Calculated density, maximum zone-centre phonon frequency without LO shift, elastic constant C44 and bulk modulus of crystals that contain zinc

For 11 crystals that contain zinc we calculated the density, maximum zone-centre phonon frequency without LO shift, elastic constant C44 and bulk modulus with PET-OMat-S+D3(BJ), using UPET 0.3.1. The results are collected in the table below.

```
crystal	structure	density (g/cm³)	max. phonon at Γ, no LO shift (cm⁻¹)	C44 (GPa)	bulk modulus (GPa)
ZnSnS3	P3m1	4.2	392	6.1	24
ZrZnI6	R3	5.2	191	6.7	13
ZnSnSe2	R3m	5.3	238	9.5	28
Zn3HgTe4	P3m1	6.3	193	15.5	45
MgZnSe2	R3m	4.2	300	16.0	55
Zn3HgSe4	P3m1	6.1	234	19.6	57
Zn3HgS4	P3m1	5.2	345	25.2	70
Zn2BeS3	P3m1	3.7	596	33.1	82
Lu2ZnS4	spinel	5.9	359	38.3	75
Zn3CdO4	P-4m2	5.9	516	41.6	124
ZnO	zinc blende	5.6	378	61.1	135
```

Broadly speaking, the bulk modulus follows the elastic constant C44: where one is higher, the other is usually higher. The comparison of ZrZnI6 with ZnSnS3 runs counter to this trend. Although ZrZnI6 has the higher elastic constant C44 of the two (6.7 GPa against 6.1 GPa), its bulk modulus is lower (13 GPa against 24 GPa). Of the crystals considered, ZnO has the highest elastic constant C44, at 61.1 GPa, whereas ZnSnS3, at 6.1 GPa, has the lowest.